# Calculated volume per atom and density of crystals of space group Imma

The volume per atom and density shown below were computed for 8 crystals of space group Imma using PBE in SIESTA 5.4.2. The mean atomic mass simply reflects the formula of each crystal and is not a calculated result.

| crystal | mean atomic mass (u) | volume per atom (Å³) | density (g/cm³) |
|---|---|---|---|
| Ti4SiC | 38.6 | 15.804 | 4.06 |
| Zr2HfTiN4 | 58.1 | 11.562 | 8.35 |
| HfTaRe | 181.9 | 18.703 | 16.15 |
| Si2C | 22.7 | 12.523 | 3.01 |
| TiVRe | 95.0 | 15.622 | 10.10 |
| MgZnSiO4 | 26.0 | 9.897 | 4.36 |
| ZrVRe | 109.5 | 17.098 | 10.63 |
| HfVRe | 138.5 | 16.840 | 13.66 |

A larger volume per atom generally goes along with a higher mean atomic mass in this set. Among the departures from this tendency is Ti4SiC. Its volume per atom of 15.804 Å³ exceeds the 11.562 Å³ of Zr2HfTiN4, whereas its mean atomic mass (38.6 u) is lower than the 58.1 u found for Zr2HfTiN4. Averaged over the 4 crystals that contain rhenium, the volume per atom is 17.066 Å³, while the remaining crystals average 12.447 Å³.